# Crystals of space group Cmmm that contain oxygen compared by volume per atom and formation energy

Calculations with PBEsol, run in CP2K, supplied the volume per atom and formation energy of the 7 crystals of space group Cmmm that contain oxygen collected in the table below. The mean atomic mass listed in the table is not a result of the calculations. It follows directly from the chemical formula.

```
crystal	mean atomic mass (u)	volume per atom (Å³)	formation energy (eV/atom)
W2MoO9	51	14.9	-2.104
Ru3WO8	51	10.6	-1.403
TaRuO4	58	11.1	-1.996
Ca2I2O	70	27.2	-2.016
Ta3WO8	71	11.4	-2.570
Sr2I2O	89	30.4	-2.084
Ba2I2O	109	35.0	-2.145
```

- There is a general trend linking the two properties. Crystals whose mean atomic mass is higher mostly have a volume per atom that is larger too.
- The comparison between TaRuO4 and W2MoO9 breaks the pattern. The mean atomic mass is 58 u for TaRuO4 and 51 u for W2MoO9, but the volume per atom of TaRuO4, 11.1 Å³, is smaller than the 14.9 Å³ found for W2MoO9.
- The series Ca2I2O 27.2 Å³, Sr2I2O 30.4 Å³, Ba2I2O 35.0 Å³ shows how the volume per atom increases step by step as one element is swapped for its heavier group neighbours.
- Ca2I2O and Ta3WO8 are almost identical in mean atomic mass, at 70 u and 71 u, yet their volume per atom differs clearly: 27.2 Å³ against 11.4 Å³.